This table holds 7 crystals with the fluorite structure that contain antimony. Each row gives the volume per atom and density, calculated with PBE in the unnamed plane-wave code.

```json
[
  {"crystal": "SbC2", "volume per atom (Å³)": 13.6, "density (g/cm³)": 5.95},
  {"crystal": "SbSe2", "volume per atom (Å³)": 27.5, "density (g/cm³)": 5.62},
  {"crystal": "SbH2", "volume per atom (Å³)": 12.2, "density (g/cm³)": 5.60},
  {"crystal": "SiSb2", "volume per atom (Å³)": 26.2, "density (g/cm³)": 5.74},
  {"crystal": "SbAs2", "volume per atom (Å³)": 26.0, "density (g/cm³)": 5.77},
  {"crystal": "PtSb2", "volume per atom (Å³)": 24.4, "density (g/cm³)": 9.94},
  {"crystal": "WSb2", "volume per atom (Å³)": 24.2, "density (g/cm³)": 9.77}
]
```

The volume per atom of SbSe2 is 27.5 Å³. This is the largest value here. The smallest value belongs to SbH2, at 12.2 Å³. The density neither rises nor falls in any clear way with the volume per atom here. To find the density, divide the mean atomic mass by the volume per atom. If the mass is in u and the volume in Å³, a factor of 1.6605 converts the result to g/cm³.